## Calculated values of minimum direct gaps for crystals that contain oxygen

Calculations with HSE06+D3(BJ) in the unnamed code yield the minimum direct gaps for 8 crystals that contain oxygen. These values make up the table. The structures used here come from an earlier relaxation with PBEsol. The mean atomic mass is not a result of the calculations. It follows directly from the formula.

| crystal | structure | mean atomic mass (u) | minimum direct gap (eV) |
|---|---|---|---|
| TiSiO4 | F-43m | 23 | 6.1 |
| ZrTiO4 | Pmn2_1 | 34 | 5.1 |
| Nb2O5 | C2/c | 38 | 4.2 |
| LiTaO3 | R-3c | 47 | 4.9 |
| Cu2O | Pn-3m | 48 | 2.1 |
| Sr2ZrSnO6 | Fm-3m | 48 | 5.9 |
| SrTaNO2 | Pmc2_1 | 63 | 2.2 |
| Ag2O | Pn-3m | 77 | 1.2 |

At 6.1 eV, the minimum direct gap of TiSiO4 is the largest in the table. At the other end stands Ag2O, with 1.2 eV. The mean atomic mass and the minimum direct gap broadly run in opposite directions. The tendency does not hold for Sr2ZrSnO6 and Nb2O5. Although the mean atomic mass is higher for Sr2ZrSnO6, at 48 u compared with 38 u, its minimum direct gap of 5.9 eV is larger than the 4.2 eV of Nb2O5.